The table below lists the shear modulus, maximum zone-centre phonon frequency without LO shift, transverse speed of sound and density of 11 crystals of space group P-3m1, all calculated with PET-MAD-S 1.6 in UPET 0.3.1.

| crystal | shear modulus (GPa) | max. phonon at Γ, no LO shift (cm⁻¹) | transverse speed of sound (km/s) | density (g/cm³) |
|---|---|---|---|---|
| CsTlI2 | 5 | 70.5 | 1.00 | 4.9 |
| CsTlBr2 | 6 | 92.0 | 1.07 | 4.9 |
| CsTlCl2 | 7 | 148.2 | 1.21 | 4.5 |
| Ag2AuSn | 19 | 158.3 | 1.29 | 11.4 |
| BaCa2Sb2 | 19 | 185.3 | 2.21 | 3.9 |
| Mg3Pd2 | 29 | 282.6 | 2.37 | 5.1 |
| Mg6Te5Se | 32 | 289.4 | 2.62 | 4.7 |
| Mg3P2 | 35 | 345.6 | 3.88 | 2.3 |
| NbAl5 | 20 | 376.0 | 2.29 | 3.8 |
| TaNb2C3 | 130 | 564.4 | 3.62 | 9.9 |
| Ba3TiSn2O9 | 107 | 746.1 | 3.97 | 6.8 |

The highest transverse speed of sound belongs to Ba3TiSn2O9 (3.97 km/s). The lowest transverse speed of sound belongs to CsTlI2 (1.00 km/s). On the whole, the transverse speed of sound goes up with the shear modulus: where the shear modulus is higher, the transverse speed of sound tends to be higher too. TaNb2C3 and Mg3P2 go against this. Although TaNb2C3 has the higher shear modulus of the two, 130 GPa against 35 GPa, its transverse speed of sound is lower, 3.62 km/s against 3.88 km/s. Replacing one element by heavier members of its group, CsTlCl2 1.21 km/s, CsTlBr2 1.07 km/s, CsTlI2 1.00 km/s, lowers the transverse speed of sound each time.